# The bulk modulus, elastic constant C44 and formation energy of crystals of space group I-43d

The table below holds 6 crystals of space group I-43d. Its columns give the bulk modulus, elastic constant C44 and formation energy. The values come from calculations with PET-MAD-S 1.6 in UPET 0.3.1. The mean atomic mass is not a calculated result. It follows directly from the formula.

| crystal | bulk modulus (GPa) | mean atomic mass (u) | C44 (GPa) | formation energy (eV/atom) |
|---|---|---|---|---|
| La3Pt3Sb4 | 68.9 | 148.9 | 32.8 | −1.23 |
| La3Pt3As4 | 91.9 | 130.2 | 38.2 | −1.25 |
| Hf3N4 | 142.6 | 84.5 | 56.7 | −1.70 |
| Si3Sb4 | 37.3 | 81.6 | 28.9 | 0.36 |
| Ge3N4 | 205.6 | 39.1 | 161.9 | −0.13 |
| Si3N4 | 258.6 | 20.0 | 220.2 | −1.21 |

The bulk modulus is highest for Si3N4 (258.6 GPa). It is lowest for Si3Sb4 (37.3 GPa). Rank the crystals by elastic constant C44. The ranking by bulk modulus comes out exactly the same. Among the crystals that contain nitrogen, 3 in all, the mean bulk modulus is 202.3 GPa. Among the remaining ones it is 66.0 GPa.